This table covers 17 crystals of space group Pm-3m. Its columns give the shortest interatomic distances, computed with PBE using the unnamed plane-wave code. The mean atomic mass needs no calculation of this kind. You can read it off the formula.

```
crystal  shortest distance (Å)  mean atomic mass (u)
LaB6                     1.660                    29
CaB6                     1.674                    15
Mn3SiN                   1.860                    41
Mn3GeN                   1.882                    50
Fe4N                     1.893                    47
Cu3N                     1.913                    51
Mg3SnO                   2.195                    42
Mg3PbO                   2.217                    59
Ni                       2.332                    59
Cr                       2.341                    52
Ru                       2.512                   101
Ir                       2.570                   192
Mo                       2.601                    96
Pt                       2.625                   195
Ag                       2.751                   108
Ba3PtC                   2.755                   124
Cs3AuS                   3.339                   126
```

The shortest interatomic distance and the mean atomic mass tend to move together. A larger shortest interatomic distance usually comes with a higher mean atomic mass. There can be exceptions. Not every pair follows this. For Ag, the shortest interatomic distance is 2.751 Å, above the 2.570 Å of Ir. But the mean atomic mass of Ag is 108 u, which is lower than the 192 u of Ir. In the table, Cs3AuS has the largest shortest interatomic distance. That value is 3.339 Å. At the other end sits LaB6, with 1.660 Å.